The following table covers 11 sheets that contain zinc and gives their ionisation energy and band gap as calculated with HSE06@PBE in GPAW. These calculations use structures previously relaxed with PBE.

| crystal | ionisation energy (eV) | band gap (eV) |
|---|---|---|
| ZnCd2Cl6 | 8.912 | 5.309 |
| ZnH2O2 | 5.645 | 4.255 |
| ZnGeCl6 | 8.796 | 3.889 |
| MgZnCl4 | 9.011 | 5.982 |
| Zn3Si2GeCl18 | 8.625 | 3.724 |
| Ca2ZnCl6 | 8.914 | 5.707 |
| CaZnH4O4 | 5.950 | 4.684 |
| MgZnCd2Cl8 | 8.956 | 5.443 |
| ZnHgCl4 | 8.373 | 3.763 |
| ZnSnO2 | 5.963 | 3.358 |
| Mg2ZnCl6 | 9.029 | 6.231 |

The ionisation energy ranges from 5.645 eV for ZnH2O2 up to 9.029 eV for Mg2ZnCl6. Crystals with a higher ionisation energy mostly have a larger band gap as well. One exception is Zn3Si2GeCl18 compared with ZnH2O2. Its ionisation energy is higher (8.625 eV against 5.645 eV), while its band gap is smaller (3.724 eV against 4.255 eV). Similar ionisation energies, 8.796 eV for ZnGeCl6 and 8.914 eV for Ca2ZnCl6, go with distinct band gaps, 3.889 eV and 5.707 eV. The mean ionisation energy is 8.827 eV over the 8 crystals that contain chlorine and 5.853 eV over the others.